**Table of transverse speed of sound, elastic constant C44 and Young's modulus for crystals that contain tin**

The table lists the transverse speed of sound, elastic constant C44 and Young's modulus of 15 crystals that contain tin, calculated with PET-OMAD-S in UPET 0.3.1.

| crystal | structure | transverse speed of sound (km/s) | C44 (GPa) | Young's modulus (GPa) |
|---|---|---|---|---|
| LiGaSnS4 | I-4 | 2.1 | 25 | 36.35 |
| Sn2SbI | P-6m2 | 1.6 | 23 | 41.49 |
| GeSnSe2 | P4/mmm | 2.1 | 14 | 70.80 |
| CdSnP2 | I-42d | 2.5 | 41 | 77.76 |
| Cr3Sn | Pm-3n | 3.4 | 89 | 259.38 |
| Zn3SnTe4 | P4/mmm | 1.7 | 11 | 53.88 |
| Ge3Sn3N8 | R3 | 2.9 | 50 | 137.08 |
| Si2GeSn3 | I-4m2 | 2.3 | 33 | 66.02 |
| Cd2Sn2TeSe3 | P4/mmm | 1.9 | 15 | 63.37 |
| SiSn3S8 | R-3m | 2.7 | 30 | 71.92 |
| Al3Sn | P6_3/mmc | 1.3 | 5 | 22.77 |
| ZnHgSnSe4 | I-4 | 1.6 | 24 | 41.24 |
| CdSnSb2 | I-42d | 1.9 | 28 | 54.91 |
| AuPdSn | I4/mmm | 1.5 | 25 | 83.14 |
| Ge4SnTe2Se3 | R3m | 1.9 | 31 | 57.65 |

On the whole, the transverse speed of sound is higher where the elastic constant C44 is higher. Compare AuPdSn and GeSnSe2: the elastic constant C44 of AuPdSn is higher (25 GPa against 14 GPa), but its transverse speed of sound is lower (1.5 km/s against 2.1 km/s). At 89 GPa, the elastic constant C44 of Cr3Sn is the highest in the table. At 5 GPa, that of Al3Sn is the lowest.